Computed values of Poisson's ratio, maximum zone-centre phonon frequency without LO shift and shear modulus for crystals of three elements

Calculations with PBEsol in VASP give the Poisson's ratio, maximum zone-centre phonon frequency without LO shift and shear modulus listed below for 10 crystals of three elements.

\begin{tabular}{lrrrr}
\hline
crystal & structure & Poisson's ratio & max. phonon at Γ, no LO shift (cm⁻¹) & shear modulus (GPa) \\
\hline
TiSi2C3 & Cmc2\_1 & 0.2947 & 822 & 94.37 \\
NbMoC2 & P4/mmm & 0.2521 & 598 & 200.86 \\
MgPbO3 & R3c & 0.2738 & 563 & 68.23 \\
Zn3CdO4 & R-3m & 0.3454 & 501 & 60.22 \\
YRu2P2 & I4/mmm & 0.2509 & 434 & 108.73 \\
AlIn2P3 & Imm2 & 0.2864 & 418 & 36.37 \\
Al2CoAg & Heusler & 0.3568 & 292 & 46.95 \\
TaRuP & half-Heusler & 0.3573 & 289 & 71.26 \\
Ga2FeAu & P4/mmm & 0.4452 & 238 & 17.00 \\
NbRhIr2 & P4/mmm & 0.2429 & 207 & 203.05 \\
\hline
\end{tabular}

In most cases, the crystals with a higher shear modulus are those with a lower Poisson's ratio. One exception concerns TaRuP and AlIn2P3. The shear modulus is higher for TaRuP (71.26 GPa) than for AlIn2P3 (36.37 GPa), while the Poisson's ratio of TaRuP, at 0.3573, is higher than that of AlIn2P3, at 0.2864. The shear modulus ranges from 17.00 GPa for Ga2FeAu to 203.05 GPa for NbRhIr2.